# Young's modulus, maximum zone-centre phonon frequency without LO shift and mean nearest-neighbour distance of crystals of space group P3m1

The table below gives calculated values of the Young's modulus, maximum zone-centre phonon frequency without LO shift and mean nearest-neighbour distance for 12 crystals of space group P3m1. All calculations used PET-OMAD-S as implemented in UPET.

| crystal | Young's modulus (GPa) | max. phonon at Γ, no LO shift (cm⁻¹) | mean nearest-neighbour distance (Å) |
|---|---|---|---|
| ZnCd3Te4 | 41 | 181 | 2.745 |
| Ga2InBiSb2 | 54 | 202 | 2.687 |
| Hg3SeS2 | 38 | 269 | 2.558 |
| Ga2InBiAs2 | 61 | 241 | 2.519 |
| MgZnCd2S4 | 53 | 375 | 2.419 |
| GeSn4C | 47 | 568 | 2.410 |
| AlAgS2 | 70 | 441 | 2.398 |
| Si7Sn | 103 | 478 | 2.384 |
| TaW5CN5 | 86 | 735 | 2.121 |
| SrGaSiH | 93 | 1077 | 2.101 |
| ZrSiGeC | 104 | 632 | 2.098 |
| Al6PN5 | 219 | 814 | 1.929 |

Of all entries, Al6PN5 has the highest Young's modulus (219 GPa) and Hg3SeS2 the lowest (38 GPa). Across the table, Young's modulus and mean nearest-neighbour distance broadly move in opposite directions. For Ga2InBiSb2 and GeSn4C, the trend does not hold: the Young's modulus is 54 GPa for Ga2InBiSb2 and 47 GPa for GeSn4C, whereas the mean nearest-neighbour distance is 2.687 Å and 2.410 Å, respectively, so the mean nearest-neighbour distance of Ga2InBiSb2 is larger.